Computed band gap and ionisation energy for a set of single layers

The 9 single layers below are listed with their band gap and ionisation energy, computed by PBE in Quantum ESPRESSO.

```
crystal        band gap (eV)  ionisation energy (eV)
Ge4TeS3                1.188                     4.5
Ge2TeSe                0.968                     4.3
Bi2Sb2Te2SeS3          0.425                     5.4
CuBr                   1.547                     5.3
CrPS4                  0.868                     5.8
CrMoSn2Te6             0.243                     5.0
Zn3Si2GeCl18           2.404                     7.6
SrGeO2                 2.311                     3.3
HfPt2S6                1.569                     6.2
```

No trend linking band gap to ionisation energy is evident in the data.